**Lattice parameter a and density computed for crystals of space group P3m1 that contain cadmium**

This section treats 9 crystals of space group P3m1 that contain cadmium. The table gives their lattice parameter a and density, each computed with PBEsol in GPAW.

| crystal | a (Å) | density (g/cm³) |
|---|---|---|
| Li6Tl5Cd | 4.77 | 8.083 |
| Cd2AsCl | 4.42 | 4.889 |
| Cd3Te2S | 4.42 | 5.649 |
| MgCd3TeSe3 | 4.35 | 5.172 |
| ZnCd2Te2S | 4.32 | 5.586 |
| Cd2PCl | 4.28 | 4.467 |
| Cd6TeS5 | 4.18 | 5.123 |
| Zn2CdHgSe4 | 4.13 | 6.220 |
| BeCdTeSe | 4.06 | 5.475 |

Knowing the lattice parameter a of a crystal in this table tells little about its density. The mean lattice parameter a is 4.18 Å among the 3 crystals that contain selenium and 4.40 Å among the others. Li6Tl5Cd shows the largest lattice parameter a in the table (4.77 Å), while BeCdTeSe shows the smallest (4.06 Å). The calculations say nothing about whether all of these crystals can be made. Some of them are purely hypothetical.